# Band gaps of crystals of space group C222_1

In the table below, 6 crystals of space group C222_1 are listed together with their band gaps, which were calculated with mBJ using VASP. The structures used here were obtained beforehand by relaxation with PBEsol. Unlike the other columns, the mean atomic mass was not calculated but derived from the formula.

| crystal | mean atomic mass (u) | band gap (eV) |
|---|---|---|
| SiO2 | 20.0 | 8.79 |
| GaPO4 | 27.4 | 7.64 |
| SiGeO4 | 27.5 | 6.65 |
| SnSiO4 | 35.1 | 5.25 |
| Sc3TaO7 | 38.9 | 4.62 |
| In3SbP2 | 88.0 | 1.00 |

Of the crystals listed, SiO2 has the largest band gap, at 8.79 eV, and In3SbP2 the smallest, at 1.00 eV. The crystals fall in the opposite order by mean atomic mass to that by band gap, with no exceptions.